Crystals of space group R3m: elastic constant C13 and maximum zone-centre phonon frequency without LO shift

Calculated values of the elastic constant C13 and maximum zone-centre phonon frequency without LO shift for 12 crystals of space group R3m are collected in the table. The calculations used PET-OMAD-S+D3(BJ) in UPET 0.3.1.

| crystal | C13 (GPa) | max. phonon at Γ, no LO shift (cm⁻¹) |
|---|---|---|
| AlInO3 | 133 | 654.63 |
| ZrSiC2 | 105 | 775.72 |
| Al2GaIn2N5 | 94 | 805.85 |
| Be3CdSe3S | 51 | 546.96 |
| AsPTe2Se | 43 | 301.32 |
| Mg2Cd2TeS3 | 39 | 364.46 |
| Ga5As4P | 38 | 363.70 |
| Al4SbAs3 | 38 | 374.99 |
| Al7Sb2As5 | 38 | 381.16 |
| In7Sb2As5 | 35 | 225.71 |
| Ga7Sb2As5 | 34 | 270.09 |
| In5BiSb4 | 24 | 183.23 |

In most cases, a crystal with a higher maximum zone-centre phonon frequency without LO shift also has a higher elastic constant C13. Al4SbAs3 goes against this tendency. Its maximum zone-centre phonon frequency without LO shift is higher than that of AsPTe2Se (374.99 cm⁻¹ against 301.32 cm⁻¹), yet its elastic constant C13, 38 GPa, is lower than the 43 GPa of AsPTe2Se. Compare Al2GaIn2N5 and AlInO3 as well. The maximum zone-centre phonon frequency without LO shift of Al2GaIn2N5 (805.85 cm⁻¹) is higher than that of AlInO3 (654.63 cm⁻¹), while the elastic constant C13 of Al2GaIn2N5 is lower, with 94 GPa against 133 GPa.

Keep in mind that some of these crystals exist only on paper. Whether each of them can be made is not something these calculations tell us.